For 12 crystals with the rock-salt structure the calculated lattice parameter a and density are given below. The calculations used PBEsol and were run in VASP. Do not count the mean atomic mass among the results. You can work it out from the formula.

```
crystal  a (Å)  mean atomic mass (u)  density (g/cm³)
BN        3.48                    12              3.9
TiC       4.29                    30              5.0
NiH       3.67                    30              8.0
HCl       4.46                    18              2.7
AlCl      5.93                    31              2.0
WBi       5.64                   196             14.5
AlNi      4.80                    43              5.1
HgS       5.47                   116              9.5
NiSi      4.68                    43              5.6
EuSe      6.01                   115              7.1
YCu       5.67                    76              5.6
TmH       4.83                    85             10.0
```

A rough rule holds in this set. A higher mean atomic mass tends to come with a larger lattice parameter a. Treat it as a tendency only. Here is a case that breaks the rule. TmH has a mean atomic mass of 85 u, AlCl one of 31 u. So the mean atomic mass is higher for TmH. Its lattice parameter a is 4.83 Å, though, and that is smaller than 5.93 Å for AlCl. Look at the 3 crystals that contain hydrogen. On average their lattice parameter a is 4.32 Å. For all the others it is 5.11 Å. Which crystal has the largest lattice parameter a? It is EuSe, at 6.01 Å. The smallest belongs to BN, at 3.48 Å.